# Computed longitudinal speed of sound, density and elastic constant C33 across crystals that contain calcium

This table gives the longitudinal speed of sound, density and elastic constant C33 of 8 crystals that contain calcium as calculated with PBE in CP2K.

| crystal | longitudinal speed of sound (km/s) | density (g/cm³) | C33 (GPa) |
|---|---|---|---|
| CaPbF4 (R-3m) | 4.4 | 5.5 | 111 |
| CaCd2As2 (P-3m1) | 4.0 | 5.5 | 79 |
| CaWO4 (I4_1/amd) | 4.5 | 5.1 | 138 |
| CaCd2P2 (P-3m1) | 4.7 | 4.8 | 89 |
| CaCuO2 (P4/mmm) | 6.6 | 4.6 | 176 |
| CaAs2O6 (P-31m) | 6.6 | 4.3 | 136 |
| CaZrSeO2 (P4/mmm) | 6.4 | 4.3 | 139 |
| BaCa2AsP (P4mm) | 3.7 | 2.9 | 39 |

- As a rule, where the elastic constant C33 is higher, the longitudinal speed of sound is higher too.
- Compare CaZrSeO2 with CaAs2O6: although CaZrSeO2 has the higher elastic constant C33, 139 GPa as opposed to 136 GPa, its longitudinal speed of sound (6.4 km/s) is lower than that of CaAs2O6 (6.6 km/s).
- The highest elastic constant C33 in this set belongs to CaCuO2 (176 GPa) and the lowest to BaCa2AsP (39 GPa).